**Crystals of space group R3m, with calculated elastic constant C12 and Poisson's ratio**

This page collects calculated values of elastic constant C12 and Poisson's ratio for 9 crystals of space group R3m. All calculations were carried out in UPET 0.3.1 with PET-OMat-S.

```json
[
  {"crystal": "Nb4MoCN4", "C12 (GPa)": 149, "Poisson's ratio": 0.34},
  {"crystal": "LiFe3Co3Si3Ge", "C12 (GPa)": 131, "Poisson's ratio": 0.30},
  {"crystal": "AlInP2", "C12 (GPa)": 45, "Poisson's ratio": 0.28},
  {"crystal": "MgAl4As4Se", "C12 (GPa)": 38, "Poisson's ratio": 0.27},
  {"crystal": "Be3CdSeS3", "C12 (GPa)": 36, "Poisson's ratio": 0.26},
  {"crystal": "CrCdTe2", "C12 (GPa)": 33, "Poisson's ratio": 0.40},
  {"crystal": "Ga4SbAsP2", "C12 (GPa)": 33, "Poisson's ratio": 0.24},
  {"crystal": "Cd2TeSe", "C12 (GPa)": 30, "Poisson's ratio": 0.34},
  {"crystal": "HgZnTe2", "C12 (GPa)": 26, "Poisson's ratio": 0.31}
]
```

Within this table, knowing the Poisson's ratio of a crystal gives little indication of its elastic constant C12.